# Crystals that contain oxygen, calculated band gap, density and maximum atomic spin moment

The table lists band gap, density and maximum atomic spin moment for 9 crystals that contain oxygen, calculated with PBEsol in VASP.

```
crystal       structure  band gap (eV)  density (g/cm³)  max. spin moment of an atom (μB)
GdBi2IO4         P4/mmm          1.262            8.717                             6.777
GdO         zinc blende          0.000            7.677                             6.769
MnAlBi2O6          Amm2          0.000            8.449                             3.583
Ba2FeHgO4        P4/mmm          0.000            6.809                             2.675
CrPtO2             C2/m          0.000           10.778                             2.564
ZrHfV2O8             Pm          0.000            3.986                             1.013
HfTi2VO8           Imm2          0.000            5.864                             0.888
Cu2Ag2TeO6         C2/m          0.462            6.204                             0.517
ZrTiNb2O8          Pmm2          0.000            6.041                             0.486
```

Density ranges from 3.986 g/cm³ for ZrHfV2O8 to 10.778 g/cm³ for CrPtO2. A higher density tends to go with a larger maximum atomic spin moment. Against this tendency, the density of CrPtO2 exceeds that of GdO (10.778 g/cm³ against 7.677 g/cm³), while its maximum atomic spin moment is smaller: 2.564 μB against 6.769 μB.